We report the mean nearest-neighbour distance and density of states near the Fermi level of 9 films with (110) faces. Each value was calculated with PBEsol, as implemented in SIESTA 5.4.2.

| crystal | crystal structure | film | mean nearest-neighbour distance (Å) | DOS within 0.2 eV of the Fermi level (states/eV per atom) |
|---|---|---|---|---|
| Ca(110) | – | 10 Å, Ca at the surface | 3.70 | 1.0 |
| LaMg3(110) | Fm-3m | 7.9 Å | 3.14 | 0.8 |
| HfGaCo2(110) | – | 9 Å, Ga at the surface | 2.54 | 0.8 |
| LaAu2(110) | – | 8 Å, Au at the surface | 2.85 | 0.7 |
| Li3Y2Ag5(110) | – | 11 Å, Y at the surface | 2.71 | 0.6 |
| TaW(110) | – | 9 Å, Ta at the surface | 2.73 | 0.6 |
| TiN(110) | rock salt | 7.5 Å | 2.02 | 0.5 |
| Li2AgSn(110) | F-43m | 7.0 Å | 2.71 | 0.4 |
| Cu(110) | fcc | 7.6 Å | 2.47 | 0.3 |

Where the density of states near the Fermi level is higher, the mean nearest-neighbour distance is usually larger too. The trend does not hold for HfGaCo2(110) and TaW(110). Although the density of states near the Fermi level of HfGaCo2(110) is higher (0.8 states/eV per atom compared with 0.6 states/eV per atom), its mean nearest-neighbour distance is smaller, at 2.54 Å against 2.73 Å. The largest mean nearest-neighbour distance in the set belongs to Ca(110), at 3.70 Å, while TiN(110) has the smallest mean nearest-neighbour distance, at 2.02 Å.